The table lists the calculated band gap, formation energy, lattice parameter c and lattice parameter b of 6 crystals of space group Pnma that contain iodine, obtained at the rev-vdW-DF2 level with VASP.

```
crystal  band gap (eV)  formation energy (eV/atom)    c (Å)  b (Å)
SnICl              2.3                     -1.0159  10.0827   4.39
AsSI               1.2                     -0.3787  10.0113   3.87
GeICl              2.4                     -0.7806  10.2780   4.10
SnI2               1.8                     -0.7990  10.0893   4.49
SbSI               1.5                     -0.5521  10.2037   4.09
PbICl              2.6                     -1.1399   9.6070   4.61
```

At one end of the range was AsSI, with a formation energy of -0.3787 eV/atom. At the other was PbICl, with -1.1399 eV/atom. Broadly, the crystals with the larger lattice parameters b were those with the lower formation energies. The tendency did not hold for SnI2 and SnICl. Although SnI2 had the larger lattice parameter b, 4.49 Å against 4.39 Å, its formation energy was higher (-0.7990 eV/atom against -1.0159 eV/atom).